### Minimum direct gaps of crystals that contain yttrium: calculated values

We calculated the minimum direct gaps of 12 crystals that contain yttrium with LDA, running GPAW, and the values are set out in the table below. The atomic positions and cells had been relaxed with PBEsol before the present calculations were made. The column with the mean atomic mass did not come from the calculations but from the formulas.

```
crystal    structure  minimum direct gap (eV)  mean atomic mass (u)
Y2O3            R-3c                     4.52                  45.2
YSc3B2N6          Cm                     2.24                  27.5
YSc3Ga2N6         Cm                     1.99                  37.3
YSc3Al2N6         Cm                     2.53                  30.1
Y2SiGeO7          Cm                     4.40                  35.5
YScAl2O6       Fm-3m                     1.72                  28.4
CaY2Se4       spinel                     1.97                  76.3
YAlN2           P3m1                     2.59                  36.0
LaYAl2O6        Imm2                     4.08                  37.8
Lu2YAlO6         R32                     2.66                  56.2
YScInN3         Imm2                     1.45                  48.5
YAl2GaN4       P-42m                     2.59                  33.6
```

- The values of the minimum direct gap spanned the range between YScInN3, with 1.45 eV, and Y2O3, with 4.52 eV.
- Between the minimum direct gap and the mean atomic mass, no clear relation could be made out for these crystals.
- A similar minimum direct gap did not mean a similar mean atomic mass. The crystals YSc3Ga2N6 and CaY2Se4 had a minimum direct gap of 1.99 eV and 1.97 eV, but a mean atomic mass of 37.3 u and 76.3 u.
- No consistent rise or fall of the minimum direct gap appeared in the series YSc3B2N6 2.24 eV, YSc3Al2N6 2.53 eV, YSc3Ga2N6 1.99 eV, although only one element changed, down its group.
- Crystals that contain oxygen, of which there were 5, had a mean minimum direct gap of 3.48 eV, compared with 2.19 eV for all others.